### Calculated distance to the site's neighbours and substitution energy for chlorine-doped crystals

What follows is a table of 14 chlorine-doped crystals. The distance to the site's neighbours and substitution energy in it were calculated at the PBE+D3(BJ) level with VASP.

\begin{tabular}{lrrrr}
\hline
crystal & crystal structure & defect & mean distance to neighbours (Å) & substitution energy (eV) \\
\hline
PtO2 & CdI2 type & Cl-doped, cell of 27 atoms & 2.359 & 1.806 \\
WSeS & P-6m2 & Cl-doped, cell of 24 atoms & 2.537 & 1.679 \\
NbWS4 & P-6m2 & Cl-doped, cell of 24 atoms & 2.482 & 0.827 \\
MoSe2 & P6\_3/mmc & Cl-doped, cell of 24 atoms & 2.495 & 0.727 \\
TaMoSe2S2 & P3m1 & Cl-doped, −1.5\% biaxial strain in the (0001) plane, cell of 24 atoms & 2.471 & 0.597 \\
Pt3SnSe2S6 & P3m1 & Cl-doped, cell of 36 atoms & 2.514 & 0.587 \\
PtSn2Se4S2 & Cm & Cl-doped, cell of 27 atoms & 2.675 & 0.183 \\
BiSb2Te3 & P3m1 & Cl-doped, cell of 36 atoms & 2.975 & -0.252 \\
HfS2 & CdI2 type & Cl-doped, −3\% biaxial strain in the (0001) plane, cell of 27 atoms & 2.629 & -0.268 \\
Sb2TeSe2 & R3m & Cl-doped, +2\% biaxial strain in the (0001) plane, cell of 35 atoms & 2.938 & -0.317 \\
Hf4TeSe6S & Pm & Cl-doped, cell of 24 atoms & 2.667 & -0.434 \\
VInP2I2 & P-6m2 & Cl-doped, cell of 24 atoms & 2.806 & -0.547 \\
LiTi3S6 & P-3m1 & Cl-doped, cell of 30 atoms & 2.544 & -0.604 \\
TiSn2Se5S & P3m1 & Cl-doped, cell of 36 atoms & 2.753 & -0.784 \\
\hline
\end{tabular}

The highest substitution energy in the table belongs to Cl-doped PtO2 (1.806 eV). The lowest belongs to Cl-doped TiSn2Se5S (-0.784 eV). Looking down the columns, crystals with a larger distance to the site's neighbours usually show a lower substitution energy. Compare Cl-doped BiSb2Te3 with Cl-doped LiTi3S6. Although Cl-doped BiSb2Te3 has the larger distance to the site's neighbours, 2.975 Å against 2.544 Å, its substitution energy of -0.252 eV is higher than that of Cl-doped LiTi3S6, -0.604 eV. The distance to the site's neighbours hardly separates Cl-doped WSeS (2.537 Å) from Cl-doped Pt3SnSe2S6 (2.514 Å), but the substitution energy does: 1.679 eV for the first and 0.587 eV for the second. The 3 crystals that contain platinum have a mean substitution energy of 0.859 eV, and the rest have a mean of 0.057 eV.